The calculations used PBEsol+D3 in GPAW and cover 8 films that contain arsenic. For each, the table gives the electron affinity and band gap. Structural relaxation was carried out earlier with a separate method, PBE.

| crystal | crystal structure | film | electron affinity (eV) | band gap (eV) |
|---|---|---|---|---|
| AlGa3As2P2(010) | Cm | 4.0 Å | 3.607 | 1.861 |
| In3AsP2(100) | I-4m2 | 8.5 Å | 3.993 | 1.061 |
| GaInSbAs(11-20) | R3m | 6.6 Å | 4.523 | 0.221 |
| Al3Ga3Sb3As2P(10-10) | P31m | 6.3 Å | 4.691 | 0.398 |
| In3Sb2As(100) | Imm2 | 9.2 Å | 3.830 | 0.785 |
| Ga2AsN(11-20) | R3m | 7.3 Å | 4.402 | 0.501 |
| GaAlAs2(11-20) | – | 10 Å, As at the surface | 4.401 | 0.783 |
| GaInAs2(11-20) | R3m | 10.6 Å | 4.246 | 0.696 |

The band gap is largest for AlGa3As2P2(010) and smallest for GaInSbAs(11-20). A larger electron affinity generally goes with a smaller band gap, although not in every case. The tendency does not hold for In3AsP2(100) and In3Sb2As(100). Although In3AsP2(100) has a larger electron affinity, 3.993 eV compared with 3.830 eV, its band gap of 1.061 eV is larger than the 0.785 eV of In3Sb2As(100). Averaged over the 3 crystals that contain antimony, the band gap is 0.468 eV, against 0.980 eV for the rest.